**Results for films with (11-20) faces: mean nearest-neighbour distance and surface energy**

Calculated mean nearest-neighbour distance and surface energy (method PET-MAD-S 1.6, code UPET 0.3.1) are tabulated for 17 films with (11-20) faces.

```
crystal             crystal structure    film  mean nearest-neighbour distance (Å)  surface energy (J/m²)
KNaI2(11-20)                     R-3m   7.1 Å                               3.2197                   0.22
GaInAsP(11-20)                   P3m1   6.2 Å                               2.4095                   0.65
MgTe(11-20)                  wurtzite  11.4 Å                               2.7552                   0.34
Al2SbP(11-20)                     R3m  12.4 Å                               2.4346                   0.61
NbN(11-20)                  NiAs type   4.5 Å                               2.0657                   2.66
Ga3Sb2As(11-20)                  P3m1   4.3 Å                               2.5167                   0.47
Ta6C2N(11-20)                    P312   8.1 Å                               2.1137                   3.71
InAgAu3(11-20)                   P3m1   4.6 Å                               2.7838                   0.76
AlIn3N4(11-20)                   P3m1   8.6 Å                               2.0109                   1.40
CuPt(11-20)                      R-3m   8.2 Å                               2.5747                   2.21
ScAlN2(11-20)                    P3m1   5.0 Å                               1.8871                   1.76
Zr2CN(11-20)                     R-3m   6.5 Å                               2.1543                   3.14
MgCdTeS(11-20)                   P3m1   6.5 Å                               2.5079                   0.35
Na3YCl6(11-20)                    R-3  10.5 Å                               2.6310                   0.32
InGaZnO4(11-20)                   R3m   8.3 Å                               1.9402                   1.26
Al3In2As2P3(11-20)                R3m   6.1 Å                               2.3926                   0.84
GaAlN2(11-20)                     R3m   9.4 Å                               1.8588                   2.24
```

KNaI2(11-20) has the largest mean nearest-neighbour distance in the table (3.2197 Å), and GaAlN2(11-20) has the smallest mean nearest-neighbour distance (1.8588 Å). Mean nearest-neighbour distance and surface energy mostly move in opposite directions in this set. Ta6C2N(11-20) and ScAlN2(11-20) do not follow this: Ta6C2N(11-20) has the larger mean nearest-neighbour distance (2.1137 Å against 1.8871 Å), but its surface energy is higher (3.71 J/m² against 1.76 J/m²). InAgAu3(11-20) versus MgCdTeS(11-20) is a further counterexample: the mean nearest-neighbour distance is larger for InAgAu3(11-20) (2.7838 Å against 2.5079 Å), whereas the surface energy is higher for InAgAu3(11-20) (0.76 J/m² against 0.35 J/m²).